## Density of states near the Fermi level and net spin moment per atom of crystals of space group P-6m2

The following 11 crystals of space group P-6m2 are listed with their density of states near the Fermi level and net spin moment per atom, as calculated with LDA in the program VASP 6.6.1. The mean atomic mass requires no calculation beyond the formula, so it is not a computed result.

\begin{tabular}{lrrr}
\hline
crystal & DOS within 0.2 eV of the Fermi level (states/eV per atom) & net moment per atom (μB) & mean atomic mass (u) \\
\hline
Fe3Ge2 & 0.97 & 0.90 & 62.6 \\
MnNi3B2C2 & 0.61 & 0.04 & 34.6 \\
VWS4 & 0.49 & 0.00 & 60.5 \\
MnPd3B2C2 & 0.36 & 0.18 & 52.5 \\
Al2Co3Ir3 & 1.40 & 0.22 & 100.9 \\
CoRu5 & 0.93 & 0.15 & 94.0 \\
TiCrIn2O6 & 0.32 & 0.30 & 42.5 \\
TiIn2CoO6 & 0.37 & 0.09 & 43.2 \\
Co3Ge2 & 1.06 & 0.22 & 64.4 \\
ZnInCo4 & 1.64 & 0.68 & 69.3 \\
Mn3Cd2Fe3 & 1.14 & 0.86 & 69.6 \\
\hline
\end{tabular}

The highest density of states near the Fermi level in the table belongs to ZnInCo4 (1.64 states/eV per atom), the lowest to TiCrIn2O6 (0.32 states/eV per atom). Crystals with a higher mean atomic mass tend to have a higher density of states near the Fermi level as well. The trend does not hold everywhere. Compared with MnNi3B2C2, MnPd3B2C2 has a higher mean atomic mass (52.5 u against 34.6 u), but its density of states near the Fermi level is lower (0.36 states/eV per atom against 0.61 states/eV per atom). CoRu5 and Co3Ge2 also go against the trend. CoRu5 has the higher mean atomic mass of the two, 94.0 u against 64.4 u, and still its density of states near the Fermi level is lower, with 0.93 states/eV per atom for CoRu5 and 1.06 states/eV per atom for Co3Ge2. The 5 crystals that contain cobalt have a mean density of states near the Fermi level of 1.08 states/eV per atom, compared with 0.65 states/eV per atom for the others.